## Net spin moment per atom, work function and density of states near the Fermi level for films with (001) faces

The following table contains calculated net spin moment per atom, work function and density of states near the Fermi level for 8 films with (001) faces. All calculations used rev-vdW-DF2 and were run in VASP. The crystal structures had previously been relaxed with PBEsol.

\begin{tabular}{lrrrrr}
\hline
crystal & crystal structure & film & net moment per atom (μB) & work function (eV) & DOS within 0.2 eV of the Fermi level (states/eV per atom) \\
\hline
Co(001) & fcc & 8.7 Å & 1.67 & 4.971 & 1.21 \\
CoNi(001) & Fd-3m & 5.2 Å & 1.23 & 5.100 & 1.50 \\
Co3Ni2Pt(001) & – & 10 Å, Co at the surface & 1.18 & 4.975 & 1.34 \\
MnAs(001) & Pnma & 6.0 Å & 1.16 & 5.036 & 0.80 \\
Co2Cu(001) & P2/m & 18.2 Å & 1.08 & 5.151 & 1.12 \\
FeB(001) & Pnma & 9.9 Å & 0.76 & 5.023 & 0.70 \\
MnB(001) & Pnma & 8.1 Å & 0.76 & 5.062 & 0.67 \\
CrB(001) & Cmcm & 8.7 Å & 0.18 & 4.989 & 0.77 \\
\hline
\end{tabular}

There is a broad tendency for the density of states near the Fermi level to increase with the net spin moment per atom: entries with a larger net spin moment per atom mostly show a higher density of states near the Fermi level. MnB(001) and CrB(001) provide a counterexample. The net spin moment per atom of MnB(001) is larger (0.76 μB against 0.18 μB), but the density of states near the Fermi level of MnB(001) is lower (0.67 states/eV per atom against 0.77 states/eV per atom). Co(001) shows the largest net spin moment per atom of all entries, 1.67 μB. At the other end of the range lies CrB(001), with 0.18 μB. With a net spin moment per atom of 1.18 μB for Co3Ni2Pt(001) and 1.16 μB for MnAs(001), the two crystals are almost equal in this respect, but the density of states near the Fermi level is 1.34 states/eV per atom for Co3Ni2Pt(001) and 0.80 states/eV per atom for MnAs(001).